## Table of work function and density of states near the Fermi level: sheets that contain sulfur

Listed below are 17 sheets that contain sulfur together with their work function and density of states near the Fermi level. The values come from LDA calculations performed in VASP. Before these calculations, all structures were relaxed with PBE+D3(BJ).

| crystal | form | work function (eV) | DOS within 0.2 eV of the Fermi level (states/eV per atom) |
|---|---|---|---|
| NbS2 | 3 layers | 6.37 | 0.83 |
| TaS2 | 5 layers | 6.20 | 0.76 |
| ZrMoS4 | 2 layers | 6.39 | 0.62 |
| ReSeS | 2 layers | 4.49 | 0.61 |
| TaPtSeS3 | 2 layers | 5.19 | 0.60 |
| TiTaSe2S2 | single layer | 5.33 | 0.47 |
| NbWS4 | 2 layers | 6.18 | 0.47 |
| ReMoS4 | 3 layers | 4.68 | 0.47 |
| ReWS4 | 2 layers | 4.53 | 0.44 |
| NbSnS4 | 2 layers | 5.95 | 0.43 |
| HfNbS4 | 2 layers | 5.63 | 0.41 |
| TaSnS4 | 3 layers | 5.81 | 0.40 |
| NbWMoS6 | 2 layers | 6.11 | 0.39 |
| SnTeS | 4 layers | 5.70 | 0.36 |
| HfTeS | turned 180°, S over Hf | 5.55 | 0.34 |
| Hf4Te6SeS | single layer | 5.02 | 0.22 |
| NbSbS4 | 3 layers | 5.82 | 0.18 |

No clear relation between the work function and the density of states near the Fermi level is apparent in this table.